### Crystals that contain oxygen: longitudinal speed of sound and volume per atom

Using MACE-MPA-0 in MACE, the longitudinal speed of sound and volume per atom were calculated for 21 crystals that contain oxygen, and these values make up the table below. The mean atomic mass is included for comparison, and it is obtained from the chemical formula rather than from the calculations.

| crystal | mean atomic mass (u) | longitudinal speed of sound (km/s) | volume per atom (Å³) |
|---|---|---|---|
| BaSr2Nb3O9 (P-3m1) | 49 | 6.7 | 13.811 |
| Zn3SiO5 (P4/nmm) | 34 | 6.5 | 11.010 |
| Sn2Sb2O7 (Fd-3m) | 54 | 6.1 | 13.589 |
| ScIn2Cu3O6 (C2/m) | 47 | 5.4 | 14.034 |
| SiSn3O8 (R-3) | 43 | 7.5 | 10.363 |
| KLaSn2O6 (Fm-3m) | 51 | 6.5 | 13.705 |
| SrLi2MgAsPO8 (P3) | 26 | 6.3 | 11.603 |
| Hf2TiRuO8 (C222) | 53 | 5.8 | 13.223 |
| BaSrGe2O6 (P4/mmm) | 47 | 6.9 | 12.006 |
| BaSc2ZrO6 (Pmc2_1) | 41 | 6.7 | 13.143 |
| BaSnSeO2 (P4/mmm) | 73 | 4.7 | 20.573 |
| Cd2MoSiO6 (Fm-3m) | 44 | 6.3 | 11.149 |
| Sr2VBiO6 (P4/mmm) | 53 | 5.8 | 14.530 |
| Ag3SbO4 (P-43n) | 64 | 3.6 | 16.007 |
| MgZn5O6 (P31m) | 37 | 6.1 | 12.361 |
| ZrPb2O6 (P-3m1) | 67 | 4.1 | 12.568 |
| ScTaSi2O8 (I-4) | 34 | 7.6 | 9.739 |
| LuScGe2O7 (C2) | 43 | 6.2 | 13.222 |
| Ce2AlRuO6 (P4/mmm) | 50 | 6.3 | 11.569 |
| BaSr3Cu4O8 (Cm) | 49 | 5.0 | 15.377 |
| ZrHf3C3O (Pmmm) | 85 | 6.5 | 12.462 |

There is a tendency in the table for a higher longitudinal speed of sound to go together with a smaller volume per atom, even if not every crystal fits it. BaSr2Nb3O9 does not follow this trend, however: its longitudinal speed of sound is higher than that of MgZn5O6 (6.7 km/s against 6.1 km/s), yet its volume per atom, 13.811 Å³, is larger than the 12.361 Å³ of MgZn5O6.